This table holds 18 point defects in crystals that contain tungsten. Each row gives the change in volume per atom and density of states near the Fermi level, calculated with PBE in VASP.

| crystal | crystal structure | defect | change in volume (%) | DOS within 0.4 eV of the Fermi level (states/eV per atom) |
|---|---|---|---|---|
| TaWCN | Pmm2 | 12.5% Nb | -0.018 | 0.11 |
| W2MoSi6 | Immm | 8.33% Ge | 1.057 | 0.15 |
| W3Si5Ge | Imm2 | As-doped, cell of 27 atoms | 0.993 | 0.19 |
| WSi2 | I4/mmm | Hf-doped, cell of 27 atoms | 1.841 | 0.21 |
| WSiGe | I4mm | Sb-doped, cell of 27 atoms | 2.049 | 0.22 |
| TaW2Si6 | C2/m | Mn-doped, cell of 27 atoms | -1.415 | 0.25 |
| Ti4WC5 | R-3m | 8.33% Nb | 0.704 | 0.28 |
| W3MoB8 | P3m1 | 3.12% O | 0.815 | 0.31 |
| IrWO4 | Cmmm | Mo-doped, cell of 24 atoms | -0.172 | 0.33 |
| W3MoSi6Ge2 | Imm2 | 16.7% Zn | 1.344 | 0.33 |
| TaWMo2P4 | Pmm2 | 25% As, −0.8% biaxial strain in the (001) plane | 2.263 | 0.38 |
| TiWPC | P-6m2 | S-doped, cell of 32 atoms | 0.107 | 0.40 |
| WMo7N8 | P-6m2 | 4.76% Bi | 6.802 | 0.41 |
| Ti2WMoSi4 | Pmm2 | 6.25% Sb | 2.119 | 0.50 |
| W | bcc | 3.12% Co | -0.827 | 0.59 |
| TaWMo2 | Cmm2 | 25% Ti | -0.712 | 0.59 |
| Co6WMo | P-6m2 | 8.33% Ni | 0.183 | 0.92 |
| Nb3W | Fm-3m | In-doped, cell of 32 atoms | 0.881 | 0.98 |

TaWCN with 12.5% Nb shows the lowest density of states near the Fermi level, 0.11 states/eV per atom. In-doped Nb3W shows the highest, 0.98 states/eV per atom. We find no clear link between the density of states near the Fermi level and the change in volume per atom in these crystals. The 7 crystals that contain silicon have a mean density of states near the Fermi level of 0.26 states/eV per atom. The others have a mean of 0.48 states/eV per atom.